# Exercise: comparing effective electron mass and minimum direct gap across crystals that contain oxygen

The values in the table are not measured but calculated: effective electron mass and minimum direct gap for 12 crystals that contain oxygen, obtained with rSCAN in VASP. These calculations start from structures that had already been relaxed with PBE. Unlike the other columns, the mean atomic mass comes straight from the formula and not from the calculations.

| crystal | electron mass (mₑ) | mean atomic mass (u) | minimum direct gap (eV) |
|---|---|---|---|
| Li2PtP2O7 (Imma) | 3.177 | 31.91 | 1.4 |
| Sr2ZrPbO6 (P4/mmm) | 0.307 | 56.97 | 2.3 |
| Al3InO6 (Pm) | 0.363 | 29.18 | 2.4 |
| ZrHf2TiO8 (Pmm2) | 1.419 | 52.01 | 2.7 |
| HfGeSn2O8 (Cm) | 0.328 | 51.38 | 2.8 |
| SnSiO4 (P6_3) | 0.587 | 35.13 | 3.5 |
| LaYGa2O6 (P4/mmm) | 0.577 | 46.33 | 3.6 |
| Mg2GeSnO6 (R3) | 0.321 | 33.59 | 3.7 |
| TiO2 (P3_121) | 1.221 | 26.62 | 3.8 |
| LaScO3 (P3m1) | 1.016 | 46.37 | 4.1 |
| MgAl4CdO8 (F-43m) | 0.352 | 26.62 | 4.1 |
| SiO2 (P3_121) | 0.501 | 20.03 | 6.6 |

If we sort the crystals by mean atomic mass, the effective electron mass goes up and down without a clear pattern. Looking down the effective electron mass column, the largest value belongs to Li2PtP2O7 (3.177 mₑ) and the smallest to Sr2ZrPbO6 (0.307 mₑ).